Debye temperature and maximum zone-centre phonon frequency without LO shift of crystals of space group Imma

The table that follows gathers 8 crystals of space group Imma together with their Debye temperature and maximum zone-centre phonon frequency without LO shift. The values are not measured but calculated, with PBEsol as implemented in VASP 6.6.1.

| crystal | elastic Debye temperature (K) | max. phonon at Γ, no LO shift (cm⁻¹) |
|---|---|---|
| Si2PbN4 | 674 | 804 |
| YAlO3 | 674 | 760 |
| AlInO3 | 629 | 715 |
| MgAlGaO4 | 692 | 709 |
| MgScGaO4 | 606 | 652 |
| MgGaInO4 | 511 | 628 |
| BaPbO3 | 293 | 592 |
| TiSnS4 | 308 | 356 |

A higher Debye temperature goes, in most cases, with a higher maximum zone-centre phonon frequency without LO shift. A counterexample: MgAlGaO4 (Debye temperature 692 K, maximum zone-centre phonon frequency without LO shift 709 cm⁻¹) and Si2PbN4 (Debye temperature 674 K, maximum zone-centre phonon frequency without LO shift 804 cm⁻¹). The Debye temperature of MgAlGaO4 is higher, yet its maximum zone-centre phonon frequency without LO shift is lower. The 3 crystals that contain aluminium have a mean Debye temperature of 665 K, the others one of 478 K. Of the crystals in the table, MgAlGaO4 has the highest Debye temperature, 692 K, and BaPbO3 the lowest, 293 K.